Oxygen interstitials: calculated density of states near the Fermi level and maximum shift of a host atom

Calculations with r2SCAN in the unnamed code provided the density of states near the Fermi level and maximum shift of a host atom of 10 oxygen interstitials, which are listed in the table below.

| crystal | crystal structure | defect | DOS within 0.4 eV of the Fermi level (states/eV per atom) | max. shift of a host atom (Å) |
|---|---|---|---|---|
| Si3Ge6Sn | R3m | O interstitial, cell of 31 atoms | 0.04 | 0.44 |
| Hf3CN2 | I4/mmm | O interstitial, cell of 31 atoms | 0.20 | 0.29 |
| NbN | WC type | O interstitial, cell of 37 atoms | 0.08 | 0.15 |
| Hf2CO | R-3m | O interstitial, cell of 29 atoms | 0.21 | 0.45 |
| Ti3WSi8 | Amm2 | O interstitial, cell of 37 atoms | 0.35 | 0.33 |
| TaC | rock salt | O interstitial, cell of 33 atoms | 0.28 | 0.36 |
| ZrHfTi4N6 | C2/m | O interstitial, cell of 25 atoms | 0.35 | 0.25 |
| Re7B3 | P6_3mc | O interstitial, cell of 41 atoms | 0.47 | 0.31 |
| ZrTa4C5 | C2/m | O interstitial, cell of 31 atoms | 0.26 | 0.35 |
| Ta3W2 | Fmmm | O interstitial, cell of 36 atoms | 0.70 | 0.36 |

Here the density of states near the Fermi level varies without clear regard to the maximum shift of a host atom. With 0.45 Å, the maximum shift of a host atom of the O interstitial in Hf2CO is the largest in the table. That of the O interstitial in NbN, 0.15 Å, is the smallest. The 3 crystals that contain nitrogen have a mean maximum shift of a host atom of 0.23 Å, while the others average 0.37 Å.